We computed the volume per atom, Poisson's ratio, bulk modulus and elastic constant C11 of 10 crystals that contain palladium with PBEsol in GPAW 26.7.0. The values are listed below.

```
crystal	structure	volume per atom (Å³)	Poisson's ratio	bulk modulus (GPa)	C11 (GPa)
BaPd2	cubic Laves	20.8	0.3397	89.4	119.56
Cs2PdF6	Fm-3m	19.9	0.3446	16.9	26.05
ZnPd	P4/mmm	13.7	0.3453	168.0	247.66
Ag3Pd	P-6m2	16.1	0.3565	137.1	211.11
Ti3Pd5	P4/mmm	15.1	0.3891	186.9	214.60
LiInAgPd	F-43m	16.2	0.3983	98.7	102.57
CdPdO2	P4/mmm	12.2	0.4083	149.4	316.09
PdPtTe2	P-3m1	21.1	0.4160	125.2	159.71
PdSi	CsCl type	13.9	0.4193	175.8	197.72
Au3Pd	Cu3Au type	16.6	0.4243	179.0	200.42
```

Of all entries, Ti3Pd5 shows the highest bulk modulus, at 186.9 GPa, while Cs2PdF6 shows the lowest bulk modulus, at 16.9 GPa. In most cases, a higher bulk modulus goes together with a higher elastic constant C11. Au3Pd is an exception to this trend: its bulk modulus is higher than that of CdPdO2 (179.0 GPa against 149.4 GPa), yet its elastic constant C11 is lower (200.42 GPa against 316.09 GPa).